Point defects in crystals that contain aluminium and their calculated change in volume per atom and distance to the site's neighbours

Calculations with r2SCAN+D3(BJ) in GPAW 26.7.0 give the change in volume per atom and distance to the site's neighbours listed below for 13 point defects in crystals that contain aluminium.

```
crystal        crystal structure                                              defect  change in volume (%)  mean distance to neighbours (Å)
Al2Cu                     I4/mcm                                              25% Cd                  8.05                           2.6801
AlGa3Sb4                   P-43m                                              25% Ge                 −5.07                           2.4667
AlAg                     WC type  12.5% Si, −0.8% biaxial strain in the (0001) plane                 −0.27                           2.8296
AlIn2AsP2                   P3m1                           S-doped, cell of 24 atoms                  0.60                           2.5619
Al2PN                        R3m                          Si-doped, cell of 28 atoms                  4.45                           2.3709
AlGaSbP                     P3m1                                              25% Cd                  0.80                           2.6456
Na3AlP2                     Ibam                                              25% Te                  9.92                           2.8246
AlInAs2                    P-4m2                                              25% Si                 −0.11                           2.5268
Ga3AlN4                       Pm                                               25% C                  3.66                           2.0118
AlGaAsN                       Pm                                               25% S                 −0.36                           2.4087
AlN                     wurtzite     25% C, −0.5% biaxial strain in the (0001) plane                  4.32                           1.9928
InAlN2                      P3m1                                            16.7% Cd                 −0.15                           2.2139
Al2GaInSb2As2                 Pm      25% S, +1.2% biaxial strain in the (001) plane                 −1.04                           2.6016
```

In this set of crystals, the distance to the site's neighbours does not follow the change in volume per atom in any recognizable way. Separating the 5 crystals that contain nitrogen from the rest gives a mean distance to the site's neighbours of 2.1996 Å for the former and 2.6421 Å for the latter. Of all crystals listed, AlAg with 12.5% Si has the largest distance to the site's neighbours (2.8296 Å), while AlN with 25% C has the smallest (1.9928 Å).